Films that contain magnesium: calculated band gap and ionisation energy

For 11 films that contain magnesium, the band gap and ionisation energy were calculated with HSE06 in VASP 6.6.1. The values are collected in the following table. The geometries had been optimized with PBEsol prior to the calculations reported here.

```
crystal	crystal structure	film	band gap (eV)	ionisation energy (eV)
LiMgAs(100)	P4/nmm	11.8 Å	0.2	3.81
Mg4SiGe(11-20)	R-3m	4.5 Å	0.9	3.97
Mg2PbSe3(001)	–	9 Å, Mg at the surface	0.9	5.47
Mg2SnS3(010)	Immm	13.7 Å	1.5	4.56
MgHgTeSe(11-20)	R3m	11.1 Å	1.7	5.83
Mg3ZnO4(11-20)	R-3m	4.5 Å	2.1	5.25
MgSn2Br6(10-10)	P-31m	12.3 Å	2.9	6.53
MgTe(11-20)	wurtzite	6.8 Å	3.5	6.35
MgZnSe2(11-20)	P3m1	6.1 Å	3.5	6.59
Mg2TeS(11-20)	–	9 Å, S at the surface	3.6	6.62
Mg5Se2S3(010)	Cm	8.2 Å	4.0	6.97
```

Of all entries, Mg5Se2S3(010) shows the largest band gap and LiMgAs(100) the smallest, with values of 4.0 eV and 0.2 eV. A crystal with a larger band gap usually also has a higher ionisation energy, with some exceptions. The trend does not hold for Mg2SnS3(010) and Mg2PbSe3(001). Although the band gap of Mg2SnS3(010) is larger, at 1.5 eV compared with 0.9 eV, its ionisation energy is lower: 4.56 eV against 5.47 eV.